**Crystals that contain bismuth: longitudinal speed of sound and elastic constant C33**

This table collects the calculated longitudinal speed of sound and elastic constant C33 of 17 crystals that contain bismuth. All values come from PET-OMat-S calculations carried out in UPET. Calculations of this kind do not show whether all of these crystals can be made, and some of them exist only on paper.

```
crystal             longitudinal speed of sound (km/s)  C33 (GPa)
Na5Sr2Bi3 (I4/mmm)                                 2.7      24.68
VSi2BiO8 (I-4m2)                                   6.9     399.15
AlFeBi2O6 (R-3)                                    5.2     212.09
InBi (P4/nmm)                                      2.5      41.00
Ni2Bi3 (P-3m1)                                     2.6      69.35
NiRhBiAs (P3m1)                                    3.8     138.74
RbBiSe2 (R-3m)                                     3.1      52.82
CoBi (NiAs type)                                   3.6     143.71
VAl2BiO6 (R3)                                      6.5     259.66
Ba2VBiO6 (I4/m)                                    5.2     222.88
ScTi2BiO6 (R3)                                     6.0     145.15
GaTlBi2 (P3m1)                                     2.5      58.39
Al3Ga3BiAs5 (P3m1)                                 4.5     113.43
LaFeBiO (P4/nmm)                                   3.6      95.54
InNi3AgBi (P3m1)                                   3.6     153.03
Si2BiSbO8 (I-4m2)                                  6.1     332.20
Pd2RuBi3 (R-3c)                                    3.4     145.54
```

The longitudinal speeds of sound and elastic constants C33 broadly rise together: crystals with a higher longitudinal speed of sound mostly show a higher elastic constant C33. One departure from the tendency involves Al3Ga3BiAs5 and Pd2RuBi3. Although Al3Ga3BiAs5 has the higher longitudinal speed of sound of the two, at 4.5 km/s against 3.4 km/s, its elastic constant C33 of 113.43 GPa is lower than the 145.54 GPa of Pd2RuBi3. The 3 crystals that contain vanadium have a mean elastic constant C33 of 293.90 GPa, against 123.26 GPa for the rest.